Computed maximum gap near the Fermi level and change in volume per atom for germanium-doped crystals

Below are 9 germanium-doped crystals. The maximum gap near the Fermi level and change in volume per atom shown for them are r2SCAN results from the unnamed code.

| crystal | crystal structure | defect | max. gap near the Fermi level (eV) | change in volume (%) |
|---|---|---|---|---|
| AlGaInSb3 | Cm | Ge-doped, cell of 36 atoms | 0.673 | −1.221 |
| Ga2AsP | Cm | Ge-doped, +2% biaxial strain in the (010) plane, cell of 32 atoms | 0.948 | 0.291 |
| AlSb | zinc blende | Ge-doped, cell of 54 atoms | 0.512 | 0.298 |
| Sc2AlGaN4 | I-4 | Ge-doped, cell of 32 atoms | 3.197 | 0.314 |
| ZnSiP2 | I-42d | Ge-doped, cell of 32 atoms | 1.554 | 0.631 |
| Ga7InP8 | I-4m2 | Ge-doped, cell of 32 atoms | 1.405 | 0.788 |
| Al2O3 | C2/m | Ge-doped, cell of 60 atoms | 3.238 | 1.077 |
| SiO2 | C2/c | Ge-doped, cell of 24 atoms | 5.921 | 2.092 |
| AlN | wurtzite | Ge-doped, cell of 48 atoms | 2.584 | 3.806 |

Now compare the maximum gap near the Fermi level with the change in volume per atom. Crystals whose maximum gap near the Fermi level is larger mostly have a larger change in volume per atom too. This is a tendency, not a strict rule. Ge-doped Sc2AlGaN4 and Ge-doped Ga7InP8 break the pattern. The maximum gap near the Fermi level of Ge-doped Sc2AlGaN4 is larger: 3.197 eV against 1.405 eV. But its change in volume per atom is smaller: 0.314 % against 0.788 %. 4 of the crystals contain gallium. Their average change in volume per atom comes to 0.043 %. The other crystals average 1.581 %.